For 15 crystals of space group Cm, the mean nearest-neighbour distances were calculated with PET-MAD-S 1.6 in UPET. The results follow. The column of mean atomic mass derives from composition alone.

| crystal | mean nearest-neighbour distance (Å) | mean atomic mass (u) |
|---|---|---|
| B4PN3 | 1.6257 | 15 |
| Al3Ga3P2N4 | 1.9912 | 34 |
| AlGa2AsP2 | 2.3786 | 51 |
| AlGa5As3P3 | 2.3865 | 58 |
| Zn4CdTeS4 | 2.3800 | 63 |
| WMoP3N | 2.0475 | 64 |
| TaNbW2S2O6 | 2.0661 | 67 |
| La4TeS3O4 | 2.3442 | 70 |
| Al2In3Sb2P3 | 2.4913 | 73 |
| Zr3Hf3CN5 | 2.2678 | 74 |
| Ga3InAs4 | 2.4775 | 78 |
| AlGa2InSb2As2 | 2.5364 | 84 |
| AlIn4As5 | 2.5805 | 86 |
| SiSn7 | 2.7335 | 107 |
| GeSnTe2 | 2.9049 | 112 |

GeSnTe2 shows the largest mean nearest-neighbour distance of the set, 2.9049 Å, and B4PN3 the smallest, 1.6257 Å. Where the mean nearest-neighbour distance is larger, the mean atomic mass is mostly higher too. Compare AlGa5As3P3 and Zr3Hf3CN5. The mean nearest-neighbour distance is larger for AlGa5As3P3 (2.3865 Å) than for Zr3Hf3CN5 (2.2678 Å), while the mean atomic mass is lower for AlGa5As3P3 (58 u) than for Zr3Hf3CN5 (74 u).